Crystals of space group P-6m2 and their calculated volume per atom and density

The following table gives volume per atom and density for 17 crystals of space group P-6m2. The values were obtained from PET-OMAD-S calculations performed with UPET. Mean atomic mass is included as a quantity fixed by the formula, independent of the calculations.

```
crystal    volume per atom (Å³)  density (g/cm³)  mean atomic mass (u)
LuZn3As2P                24.503            5.343                    79
Sc2Te2Se                 29.481            4.777                    85
Nb5VN6                   10.118            8.199                    50
KIn6Cu4                  20.230            7.329                    89
Nb2CN                    10.977            8.011                    53
Ta2W3N5                  10.318           15.827                    98
K10N3Cl                  35.249            1.576                    33
GaInN2                   13.109            6.731                    53
Zr4AlPb                  21.168            7.833                   100
NbCrAlC                  12.622            6.048                    46
ZnAu3                    16.262           16.753                   164
WMo2C3                   10.218           11.153                    69
Zr5TiN6                  11.334            7.179                    49
Y2ScAlO6                 12.493            4.595                    35
Al2SbAs                  20.473            5.082                    63
Al5CuIr                  14.854            6.239                    56
LiMg7                    21.942            1.675                    22
```

As a rule, though not without exception, the crystals with a larger volume per atom show a lower density. The tendency does not hold for Zr4AlPb compared with Y2ScAlO6. Although the volume per atom of Zr4AlPb is larger, 21.168 Å³ as opposed to 12.493 Å³, its density of 7.833 g/cm³ is higher than the 4.595 g/cm³ of Y2ScAlO6.

The atoms of Zr4AlPb are heavier on average than those of Y2ScAlO6, at 100 u against 35 u. This accounts for the greater density of Zr4AlPb, even though each of its atoms occupies more volume. The comparison of ZnAu3 with Zr5TiN6 yields a further exception. Of the two, ZnAu3 has the larger volume per atom, 16.262 Å³ as opposed to 11.334 Å³. Its density, however, is higher: 16.753 g/cm³ for ZnAu3 against 7.179 g/cm³ for Zr5TiN6. Although ZnAu3 has the larger volume per atom, it is the denser of the two. This follows entirely from its heavier atoms: the mean atomic mass is 164 u for ZnAu3, against 49 u for Zr5TiN6. Averaged over the 3 crystals that contain niobium, the volume per atom is 11.239 Å³. For the remaining crystals the mean is 18.688 Å³. A close agreement in volume per atom between Nb5VN6 (10.118 Å³) and Ta2W3N5 (10.318 Å³) is not reflected in their density, which is 8.199 g/cm³ for Nb5VN6 and 15.827 g/cm³ for Ta2W3N5. The largest volume per atom in the table belongs to K10N3Cl (35.249 Å³). The smallest belongs to Nb5VN6 (10.118 Å³).